Volume per atom and formation energy of crystals of space group Pm

The table below gives the calculated volume per atom and formation energy of 16 crystals of space group Pm, obtained with PBEsol in Quantum ESPRESSO 7.5. The mean atomic mass column is derived from the formula and is not a result of the runs.

```
crystal        mean atomic mass (u)  volume per atom (Å³)  formation energy (eV/atom)
KLaHfTiO6                      50.0                 12.84                      -3.265
La4HN3F2                       63.7                 16.91                      -2.054
KInH2O2                        31.3                 12.52                      -1.110
TaNb3P3N                       70.8                 14.33                      -0.980
Al3GaInB3N8                    25.6                  9.24                      -0.861
Al2GaInN4                      36.8                 11.86                      -0.847
HfTiMo2Si4                     66.3                 14.80                      -0.598
Ni3RuSi3Ge                     54.3                 12.54                      -0.525
NiPd2PtSiGe3                   89.1                 14.95                      -0.504
Ni4SiSn3                       77.4                 15.21                      -0.287
HgSnTeSe                      131.5                 26.95                      -0.228
GaIn2N3                        56.9                 13.98                      -0.180
CuAu3Pd2Si3Sb                 107.3                 16.62                      -0.093
AlCd2Cu                        78.8                 17.58                       0.024
CoNi5Cu2                       59.9                 10.58                       0.029
AlCd2Ru                        88.2                 18.56                       0.093
```

HgSnTeSe has the largest volume per atom in the table (26.95 Å³), and Al3GaInB3N8 the smallest volume per atom (9.24 Å³). On the whole, the volume per atom is larger where the mean atomic mass is higher. Not every pair fits. NiPd2PtSiGe3 has a mean atomic mass of 89.1 u and La4HN3F2 one of 63.7 u, yet the volume per atom of NiPd2PtSiGe3 (14.95 Å³) is smaller than that of La4HN3F2 (16.91 Å³). The tendency also fails for CoNi5Cu2 and KLaHfTiO6, where CoNi5Cu2 has the higher mean atomic mass, at 59.9 u against 50.0 u, while its volume per atom of 10.58 Å³ is smaller than the 12.84 Å³ of KLaHfTiO6. The 4 crystals that contain indium have a mean volume per atom of 11.90 Å³, against 15.99 Å³ for the rest.